Crystals that contain selenium: volume per atom and Poisson's ratio

This table gives 9 crystals that contain selenium and their volume per atom and Poisson's ratio. All values come from PET-OMat-S+D3(BJ) calculations run in UPET 0.3.1.

| crystal | structure | volume per atom (Å³) | Poisson's ratio |
|---|---|---|---|
| Cd4TeSeS2 | Cm | 28.28 | 0.38 |
| Cd3HgTe2SeS | Cm | 30.72 | 0.36 |
| SbAs3Se6 | Pmc2_1 | 24.49 | 0.34 |
| Zn8Te7Se | Pmm2 | 27.48 | 0.32 |
| InBi2SbSe6 | Cm | 27.10 | 0.28 |
| Sn2Se3S | Pc | 25.03 | 0.28 |
| Sn3Se4S2 | C2/m | 24.77 | 0.27 |
| Sn3Se2S4 | Cm | 23.82 | 0.27 |
| ZrHf3Se3S5 | Cm | 22.75 | 0.22 |

The Poisson's ratio of Cd4TeSeS2 is 0.38. This is the highest value in the table. The Poisson's ratio of ZrHf3Se3S5 is the lowest, at 0.22. The table shows a tendency. The higher the Poisson's ratio, the larger the volume per atom, in most cases. The tendency does not hold for SbAs3Se6 and InBi2SbSe6. The Poisson's ratio of SbAs3Se6 is higher: 0.34 against 0.28. But its volume per atom is smaller: 24.49 Å³ against 27.10 Å³.